**Calculated formation energy and mean nearest-neighbour distance of crystals of space group Cm**

Calculations with MACE-MPA-0 in MACE 0.3.16 provide the formation energy and mean nearest-neighbour distance of the 8 crystals of space group Cm gathered in the table below. The mean atomic mass in the table is not a result of the calculations but follows directly from the chemical formula. It should be kept in mind that such calculations say nothing about whether every one of these crystals can be made. Some exist only on paper.

| crystal | formation energy (eV/atom) | mean nearest-neighbour distance (Å) | mean atomic mass (u) |
|---|---|---|---|
| TaW3Si4Ge4 | -0.1685 | 2.646 | 94.61 |
| Al4Sb2AsP | -0.3227 | 2.482 | 57.17 |
| GaInP2 | -0.3021 | 2.442 | 61.62 |
| Si7Sn | 0.0685 | 2.398 | 39.41 |
| Al2GaP3 | -0.5587 | 2.381 | 36.10 |
| YSc4AlN6 | -1.7028 | 2.176 | 31.65 |
| Na4SiGeO6 | -2.2060 | 1.895 | 24.06 |
| TaBi2PO8 | -2.0241 | 1.882 | 63.16 |

Of the crystals listed, Si7Sn has the highest formation energy, 0.0685 eV/atom, and Na4SiGeO6 the lowest, at -2.2060 eV/atom. Comparing the mean nearest-neighbour distance with the formation energy, one finds that the two mostly rise together, a larger mean nearest-neighbour distance going with a higher formation energy in most of the table. The tendency does not hold everywhere. Compared with Si7Sn, Al4Sb2AsP has the larger mean nearest-neighbour distance (2.482 Å against 2.398 Å) but a formation energy that is lower, -0.3227 eV/atom against 0.0685 eV/atom.